Calculated degree of spin polarisation near the Fermi level, net spin moment per atom and density of crystals of space group Fm-3m that contain lead

Using VASP with PBEsol, we calculated the degree of spin polarisation near the Fermi level, net spin moment per atom and density of 7 crystals of space group Fm-3m that contain lead. Here are the numbers. The mean atomic mass in the table comes straight from the formula, not from the calculations.

```
crystal    degree of spin polarisation (%)  net moment per atom (μB)  density (g/cm³)  mean atomic mass (u)
Fe3Pb                                42.79                       1.7           11.330                  93.7
RuPb2BiO6                            35.24                       0.3            9.337                  82.0
InRePb2O6                            84.27                       0.2           10.006                  81.1
HfRuPb2O6                            76.91                       0.2           10.158                  79.0
CoWPb2O6                             99.43                       0.3           10.102                  75.3
ZrRuPb2O6                            73.41                       0.2            8.928                  70.3
Sr2CrPbO6                            99.44                       0.2            6.824                  53.0
```

Broadly speaking, the crystals whose mean atomic mass is higher are also the ones whose density is higher. One exception is RuPb2BiO6 compared with HfRuPb2O6: RuPb2BiO6 has the higher mean atomic mass of the two (82.0 u against 79.0 u), yet its density is lower (9.337 g/cm³ against 10.158 g/cm³). RuPb2BiO6 is the less dense of the two even though its atoms are heavier. The reason is that they take up more room, with a volume per atom of 14.591 Å³ against 12.914 Å³ for HfRuPb2O6. The highest density in the table belongs to Fe3Pb (11.330 g/cm³), and the lowest to Sr2CrPbO6 (6.824 g/cm³).